Calculated electron mean free path at 300 K, basal-plane Drude plasma energy and mean nearest-neighbour distance of crystals of space group P4/mmm

I've put the electron mean free path at 300 K, basal-plane Drude plasma energy and mean nearest-neighbour distance of 10 crystals of space group P4/mmm into the table below. The figures come from r2SCAN calculations run in the unnamed plane-wave code.

```
crystal	electron mean free path at 300 K (nm)	basal-plane Drude plasma energy (eV)	mean nearest-neighbour distance (Å)
CdPt	32.78	6.73	2.85
CaCuO2	31.04	5.32	2.06
ZnPd	30.52	6.37	2.64
TaW2Mo	27.68	6.76	2.76
Al3Cu2Ru	26.01	6.12	2.56
NbWMo2	20.50	7.57	2.76
InNiCu2	11.06	7.08	2.62
TaAu3	8.58	7.11	2.88
InNiAu2	5.55	6.41	2.85
Y3Zn2Au	3.51	4.01	3.08
```

The mean nearest-neighbour distance does not follow the basal-plane Drude plasma energy in any clear way in this set.